Maximum atomic spin moment and maximum gap near the Fermi level in a set of nitrogen-doped crystals that contain oxygen

The table below gives the maximum atomic spin moment and maximum gap near the Fermi level of 8 nitrogen-doped crystals that contain oxygen, calculated with PBEsol in CP2K. All geometries had been relaxed with r2SCAN prior to the calculations reported here.

| crystal | crystal structure | defect | max. spin moment of an atom (μB) | max. gap near the Fermi level (eV) |
|---|---|---|---|---|
| Na2PHO4 | P2_1 | N-doped, cell of 32 atoms | 0.9 | 3.1 |
| Y2TaNbO8 | C2 | N-doped, cell of 24 atoms | 0.7 | 2.6 |
| ZrO2 | I4_1/amd | N-doped, cell of 30 atoms | 0.9 | 2.2 |
| SiGeO4 | C222_1 | N-doped, cell of 24 atoms | 0.9 | 2.7 |
| Li3PO4 | Pmn2_1 | N-doped, cell of 32 atoms | 0.9 | 4.3 |
| GeSn3O8 | Pmmm | N-doped, cell of 24 atoms | 0.9 | 0.7 |
| LiGaO2 | R-3m | N-doped, cell of 28 atoms | 0.8 | 2.6 |
| HfTiO4 | P2_1/m | N-doped, cell of 24 atoms | 0.8 | 2.4 |

At 4.3 eV, the maximum gap near the Fermi level of N-doped Li3PO4 is the largest in the set. At the other end is N-doped GeSn3O8, with 0.7 eV. There is no clear connection between the maximum atomic spin moment and the maximum gap near the Fermi level of these crystals.